I calculated the lattice parameter c and formation energy of 6 crystals of space group I-42d that contain sulfur with SevenNet-l3i5+D3(BJ) in SevenNet, and the results are in the table below.

| crystal | c (Å) | formation energy (eV/atom) |
|---|---|---|
| SnS2 | 10.29 | −0.423 |
| CuInS2 | 11.13 | −0.546 |
| AgGaS2 | 10.37 | −0.576 |
| AlAgS2 | 10.32 | −0.821 |
| MgCdS2 | 11.51 | −1.086 |
| LiGaS2 | 10.29 | −1.134 |

Knowing the formation energy of one of these crystals doesn't tell you much about its lattice parameter c.